# Formation energy and volume per atom for a set of crystals that contain phosphorus

This table gives calculated formation energy and volume per atom for 16 crystals that contain phosphorus. The method is PBEsol, and the calculations were done in SIESTA.

| crystal | formation energy (eV/atom) | volume per atom (Å³) |
|---|---|---|
| Cu2P2S7 (C2/m) | 0.021 | 20.08 |
| GaIn5SbAs4P (Pm) | −0.175 | 28.30 |
| Zr6P5C (C2/m) | −1.358 | 17.14 |
| HfMoP2 (Imm2) | −1.013 | 15.76 |
| Mo6As5P (P-62m) | −0.302 | 15.80 |
| Cu3Bi2PS6 (P-3m1) | −0.189 | 17.78 |
| In6BAs2P5 (I4mm) | 0.095 | 20.79 |
| GaP (Pa-3) | −0.253 | 18.72 |
| NbVP2 (Imm2) | −0.983 | 14.38 |
| CaZrPI (R3m) | −1.261 | 24.60 |
| TaWMo2P4 (Amm2) | −0.745 | 14.56 |
| MnAuP (P-62m) | 0.155 | 15.62 |
| BaZrPI (R3m) | −1.276 | 28.10 |
| BaCdPF (P4/nmm) | −1.969 | 21.73 |
| TaNb2WP4 (Amm2) | −0.943 | 15.24 |
| AlBPN (Pmc2_1) | −0.741 | 11.62 |

The formation energy and the volume per atom show no clear relation in this table. The 3 crystals that contain zirconium have a mean volume per atom of 23.28 Å³. For the others, the mean is 17.72 Å³.